Table of density of states near the Fermi level and net spin moment per atom for crystals of space group F-43m

I used CP2K with PBE to calculate the density of states near the Fermi level and net spin moment per atom for 11 crystals of space group F-43m. The table gives the values I obtained. The crystal structures used here had already been relaxed with PBEsol.

| crystal | DOS within 0.2 eV of the Fermi level (states/eV per atom) | net moment per atom (μB) |
|---|---|---|
| NbFeCoSi | 0.29 | 0.5 |
| YScFe4 | 0.86 | 1.0 |
| MnFeCoGe | 0.59 | 1.0 |
| ScHfFe4 | 0.63 | 1.0 |
| MnAgPtSn | 0.36 | 1.0 |
| YNbFe4 | 0.71 | 1.0 |
| MnAgPtGe | 0.33 | 1.0 |
| YZrFe4 | 0.62 | 1.1 |
| YHfFe4 | 0.57 | 1.1 |
| MnInNiPt | 0.59 | 1.1 |
| MnAgPtPb | 0.40 | 1.1 |

At the top of the range for density of states near the Fermi level is YScFe4 with 0.86 states/eV per atom, and at the bottom is NbFeCoSi with 0.29 states/eV per atom. As far as this table shows, the density of states near the Fermi level does not follow the net spin moment per atom in any obvious way.